Calculated density of states near the Fermi level, elastic constant C44 and elastic constant C11 of crystals of space group P4/mmm

The following table contains the density of states near the Fermi level, elastic constant C44 and elastic constant C11 of 7 crystals of space group P4/mmm. All values are calculated, using PBEsol in the unnamed plane-wave code.

| crystal | DOS within 0.2 eV of the Fermi level (states/eV per atom) | C44 (GPa) | C11 (GPa) |
|---|---|---|---|
| Ti3Ru2Mo | 0.686 | 79.1 | 363.60 |
| Ta5W4Mo | 0.680 | 74.6 | 385.93 |
| Ca2Ni2O5 | 0.651 | 26.0 | 254.09 |
| Ti2Ru3W | 0.638 | 114.2 | 450.31 |
| PdMoSi2 | 0.546 | 15.9 | 260.86 |
| InAu2Pd | 0.444 | 39.4 | 181.82 |
| Zn2CuPd | 0.319 | 90.2 | 152.95 |

On the whole, the elastic constant C11 is higher where the density of states near the Fermi level is higher, though the tendency is not strict. Ti3Ru2Mo and Ti2Ru3W run against this tendency. Ti3Ru2Mo has the higher density of states near the Fermi level of the two (0.686 states/eV per atom against 0.638 states/eV per atom), yet its elastic constant C11 is lower (363.60 GPa against 450.31 GPa). Taking the 3 crystals that contain palladium as a group gives a mean density of states near the Fermi level of 0.436 states/eV per atom, compared with 0.664 states/eV per atom for the rest of the table.